Band gaps of crystals with the wurtzite structure

For 16 crystals with the wurtzite structure, band gaps as calculated with LDA using GPAW. Prior structure relaxation: PBEsol. The mean atomic mass is not calculated but taken from the formula.

```json
[
  {"crystal": "BeO", "band gap (eV)": 7.57, "mean atomic mass (u)": 13},
  {"crystal": "BeS", "band gap (eV)": 4.71, "mean atomic mass (u)": 21},
  {"crystal": "AlN", "band gap (eV)": 4.24, "mean atomic mass (u)": 20},
  {"crystal": "GaP", "band gap (eV)": 1.31, "mean atomic mass (u)": 50},
  {"crystal": "BAs", "band gap (eV)": 1.19, "mean atomic mass (u)": 43},
  {"crystal": "ZnSe", "band gap (eV)": 1.15, "mean atomic mass (u)": 72},
  {"crystal": "ZnTe", "band gap (eV)": 1.14, "mean atomic mass (u)": 96},
  {"crystal": "BP", "band gap (eV)": 1.01, "mean atomic mass (u)": 21},
  {"crystal": "CdSe", "band gap (eV)": 0.41, "mean atomic mass (u)": 96},
  {"crystal": "GaAs", "band gap (eV)": 0.33, "mean atomic mass (u)": 72},
  {"crystal": "MnTe", "band gap (eV)": 0.00, "mean atomic mass (u)": 91},
  {"crystal": "InBi", "band gap (eV)": 0.00, "mean atomic mass (u)": 162},
  {"crystal": "InSe", "band gap (eV)": 0.00, "mean atomic mass (u)": 97},
  {"crystal": "CuO", "band gap (eV)": 0.00, "mean atomic mass (u)": 40},
  {"crystal": "InAs", "band gap (eV)": 0.00, "mean atomic mass (u)": 95},
  {"crystal": "InN", "band gap (eV)": 0.00, "mean atomic mass (u)": 64}
]
```

Averaged over the 4 crystals that contain indium, band gap is 0.00 eV. The remaining crystals average 1.92 eV. Where band gap is larger, mean atomic mass is mostly lower. For ZnTe the band gap is larger than for CuO (1.14 eV, 0.00 eV), but the mean atomic mass is higher (96 u, 40 u).